## Band gaps of crystals of space group I4_1/amd

This table covers 14 crystals of space group I4_1/amd. Their band gaps were calculated with LDA (VWN) using FLEUR MaX-R8.1. All structures were first relaxed with PBEsol. Mean atomic masses in the table come directly from the formulas, not from the calculations.

| crystal | band gap (eV) | mean atomic mass (u) |
|---|---|---|
| Al | 0.00 | 27.0 |
| Si | 0.00 | 28.1 |
| KScO2 | 2.53 | 29.0 |
| YAlN2 | 1.04 | 36.0 |
| LiInO2 | 1.92 | 38.4 |
| YScN2 | 0.00 | 40.5 |
| ZrO2 | 3.85 | 41.1 |
| LaVO4 | 2.96 | 42.3 |
| DyVO4 | 0.00 | 46.2 |
| ScInN2 | 1.53 | 46.9 |
| YInN2 | 1.26 | 57.9 |
| NaBiS2 | 0.73 | 74.0 |
| Rb | 0.00 | 85.5 |
| Sn | 0.00 | 118.7 |

The mean atomic mass gives little guide to the band gap here. Close in mean atomic mass at 40.5 u and 41.1 u, YScN2 and ZrO2 stand well apart in band gap, at 0.00 eV and 3.85 eV.